### Crystals of space group P4/nmm that contain copper, calculated lattice parameter a and density

Calculated values of lattice parameter a and density are given below for 9 crystals of space group P4/nmm that contain copper. All calculations used LDA and were run in SIESTA 5.4.2.

```
crystal	a (Å)	density (g/cm³)
AlCu	3.1490	5.9
NaCuTe	4.2656	5.7
CuI	3.9556	6.5
CuSnO2	3.7609	6.6
NaCuS	3.8088	4.2
CuW	3.1440	15.3
NaCuSe	3.9704	5.2
CuMo	3.1267	10.0
TiCu	3.0292	6.9
```

The data suggest that the lattice parameter a is generally smaller for crystals with a higher density. NaCuTe and NaCuS are an exception: the density of NaCuTe is higher (5.7 g/cm³ against 4.2 g/cm³), but its lattice parameter a of 4.2656 Å is larger than that of NaCuS (3.8088 Å).